## Results for crystals that contain phosphorus: band gap and refractive index

For 6 crystals that contain phosphorus, the band gap and refractive index were calculated with PBE, using ABINIT, and are collected in the table. Values of mean atomic mass are taken from the formula and were not calculated.

```
crystal    structure  band gap (eV)  mean atomic mass (u)  long-wavelength refractive index
ScPO4       I4_1/amd          4.575                 23.32                             1.941
InPS4            I-4          2.314                 45.67                             2.328
Al5InP6         P31m          1.866                 36.30                             2.928
AlP      zinc blende          1.625                 28.98                             2.848
Al2AsP            Cm          1.473                 39.96                             2.960
Al4AsP3        P-4m2          1.422                 34.47                             2.906
```

The refractive index ranges from 1.941 for ScPO4 to 2.960 for Al2AsP. Where the band gap is larger, the refractive index is usually lower. An exception is seen for Al5InP6 and AlP: Al5InP6 has the larger band gap of the two (1.866 eV against 1.625 eV), yet its refractive index is higher (2.928 against 2.848). Band gaps are usually underestimated by PBE relative to measurement.